Table of band gaps for crystals of space group Cmc2_1

This entry holds the band gaps of 19 crystals of space group Cmc2_1, as calculated with r2SCAN in VASP. Before these calculations, all structures were relaxed with PBE. The mean atomic masses were worked out from the formulas alone.

```
crystal,mean atomic mass (u),band gap (eV)
Ti2N2O,27.95,2.344
Al3GaP2N2,30.08,0.570
Si3GeC2,30.15,0.000
Ti2SN2,31.16,1.512
ScNbO4,33.64,3.307
La2Ti2O7,44.14,3.352
TiTaO4,48.80,0.000
TaVO4,49.31,1.173
Ga2InN3,49.38,0.957
AlIn2N3,49.77,1.257
ScIn2N3,52.77,1.814
K2PbO3,55.57,1.650
Zn2CdS3,56.56,2.171
LaTaO4,63.98,3.856
MoAsP,67.28,0.000
Rb2PbO3,71.02,1.667
MgHg2O3,78.91,0.000
Cs2PbO3,86.84,1.842
HfGeTe4,126.92,0.644
```

For K2PbO3 1.650 eV, Rb2PbO3 1.667 eV, Cs2PbO3 1.842 eV, only one element changes, moving down a group, and the band gap rises throughout. Sorting by band gap does not bring the mean atomic masses into any recognisable order.